For 8 crystals of space group Immm, I calculated the formation energy, volume per atom and density with PBE+D3(BJ), using VASP. The values are collected below. For clarity, the mean atomic mass is derived from the formula and is not a calculated result.

```
crystal    mean atomic mass (u)  formation energy (eV/atom)  volume per atom (Å³)  density (g/cm³)
Sb2Te3                   125.26                      -0.012                  30.5             6.81
Rb2CdI3Cl                 99.93                      -1.437                  40.4             4.10
Rb2CdICl3                 73.80                      -1.576                  36.0             3.40
IrP4                      63.22                       0.046                  14.9             7.07
TaInF5                    55.82                      -2.100                  19.8             4.69
TaGaF5                    49.38                      -2.179                  20.1             4.07
RuCl2O                    46.99                      -0.824                  18.4             4.25
CoP4                      36.57                      -0.009                  13.9             4.36
```

There is a general tendency for the formation energy to be higher in crystals whose density is higher, with some departures. An exception is TaInF5: its density (4.69 g/cm³) is higher than that of Rb2CdI3Cl (4.10 g/cm³), yet its formation energy (-2.100 eV/atom) is lower than that of Rb2CdI3Cl (-1.437 eV/atom). At the upper end of the formation energy values is IrP4 with 0.046 eV/atom. At the lower end is TaGaF5 with -2.179 eV/atom.